Calculated values of electronic permittivity, static permittivity and formation energy are given for 12 crystals that contain beryllium. All calculations were carried out in VASP at the PBE level.

```
crystal,structure,electronic relative permittivity,static relative permittivity,formation energy (eV/atom)
ZnBe5O6,P31m,3.33,8.22,-2.498
ZnBeS2,P3m1,5.54,8.34,-0.870
BeTe,wurtzite,7.36,8.40,-0.353
BeSiN2,I-42d,4.58,8.67,-1.225
SrBe3O4,P-62c,3.14,9.05,-2.773
ZnBeSe2,P3m1,6.49,9.06,-0.698
ZnBeSe2,I-42d,6.61,9.40,-0.739
Zn6BeCdS8,P-42m,5.89,9.45,-0.797
ZnBeO2,P3m1,3.85,10.30,-1.932
NaBeAs,half-Heusler,9.94,13.21,-0.087
TiBe2GeO6,R3,4.30,17.17,-2.276
Li2Be2CS,P4mm,7.01,22.25,-0.439
```

The lowest formation energy was calculated for SrBe3O4, -2.773 eV/atom, whereas NaBeAs reaches the highest formation energy in the set, -0.087 eV/atom. A broad positive relation between formation energy and electronic permittivity is observed: a higher formation energy mostly goes with a higher electronic permittivity. This does not hold for ZnBeSe2 (P3m1) compared with ZnBeSe2 (I-42d). With a higher formation energy, -0.698 eV/atom versus -0.739 eV/atom, ZnBeSe2 (P3m1) nonetheless has a lower electronic permittivity, 6.49 versus 6.61. A steady increase of the formation energy is observed on going down the group in ZnBeO2 -1.932 eV/atom, ZnBeS2 -0.870 eV/atom, ZnBeSe2 (P3m1) -0.698 eV/atom. The mean formation energy is -2.370 eV/atom among the 4 crystals that contain oxygen and -0.651 eV/atom among those that do not.